### Density, volume per atom and formation energy of crystals that contain tellurium

The table below lists the density, volume per atom and formation energy of 9 crystals that contain tellurium, all calculated with PBEsol in GPAW 26.7.0.

```
crystal	density (g/cm³)	volume per atom (Å³)	formation energy (eV/atom)
Ca2Si2Te3Se3 (Cm)	4.736	26.511	-0.6085
Bi2AsTe3 (P-3m1)	8.121	29.844	-0.0104
GaAuTe2 (I4/mcm)	8.597	25.201	0.0312
PdTe (NiAs type)	9.275	20.950	-0.3844
Cd4TeSe3 (P3m1)	5.744	29.422	-0.5040
Li3GaPbTe4 (P-43m)	4.893	30.471	-0.4703
AgAuTe4 (P2/c)	8.428	26.770	-0.0707
GaCuTeSe (Cc)	5.842	24.151	-0.3463
NaAlTe2 (P3m1)	3.700	34.240	-0.4288
```

A higher density tended to go with a higher formation energy in this set. PdTe did not follow this tendency. Its density was higher than that of Bi2AsTe3 (9.275 g/cm³ against 8.121 g/cm³), yet its formation energy was lower, at -0.3844 eV/atom against -0.0104 eV/atom. The tendency was also broken by Cd4TeSe3 and NaAlTe2. At 5.744 g/cm³, the density of Cd4TeSe3 was higher than the 3.700 g/cm³ of NaAlTe2, but the formation energy of Cd4TeSe3, at -0.5040 eV/atom, was lower than the -0.4288 eV/atom found for NaAlTe2. The 3 crystals that contain selenium had a mean density of 5.441 g/cm³, against 7.169 g/cm³ for the remaining crystals. The highest density in the table was found for PdTe (9.275 g/cm³), the lowest density for NaAlTe2 (3.700 g/cm³).